Results for crystals that contain gallium: volume per atom, bulk modulus and transverse speed of sound

We calculated the volume per atom, bulk modulus and transverse speed of sound of 13 crystals that contain gallium with r2SCAN, using the unnamed code. The values are collected below.

| crystal | structure | volume per atom (Å³) | bulk modulus (GPa) | transverse speed of sound (km/s) |
|---|---|---|---|---|
| GaIn2Sb3 | Imm2 | 32.980 | 46 | 2.136 |
| Ga2CuAgTe3Se | P1 | 27.485 | 53 | 1.974 |
| GaInSe3 | R32 | 23.679 | 70 | 1.835 |
| Al3Ga2InAs6 | P31m | 23.668 | 72 | 3.014 |
| AlGaIn2AsP3 | Cm | 23.548 | 75 | 3.062 |
| ZnGa2CdCu2S6 | P1 | 19.790 | 77 | 2.690 |
| Al2Ga4As3P3 | P1 | 21.546 | 81 | 3.489 |
| Ga4Cu2P2SeS3 | C2 | 19.669 | 83 | 3.058 |
| Sc7Ga5Ge6O30 | P1 | 12.004 | 161 | 3.801 |
| Ga2InN3 | Imm2 | 12.644 | 175 | 3.692 |
| YGaO3 | R32 | 12.031 | 180 | 3.455 |
| GaInO3 | P6_3/mmc | 11.503 | 198 | 3.516 |
| AlGa2InO6 | R3 | 10.079 | 218 | 3.942 |

The volume per atom is largest for GaIn2Sb3 and smallest for AlGa2InO6, with values of 32.980 Å³ and 10.079 Å³. The volume per atom and the bulk modulus tend to move in opposite directions: where the volume per atom is larger, the bulk modulus is usually lower. The tendency does not hold for Al2Ga4As3P3 and ZnGa2CdCu2S6. With a volume per atom of 21.546 Å³ against 19.790 Å³, Al2Ga4As3P3 still has a bulk modulus of 81 GPa, which is higher than the 77 GPa of ZnGa2CdCu2S6. Among the 4 crystals that contain oxygen, the volume per atom averages 11.404 Å³. The other crystals average 22.779 Å³.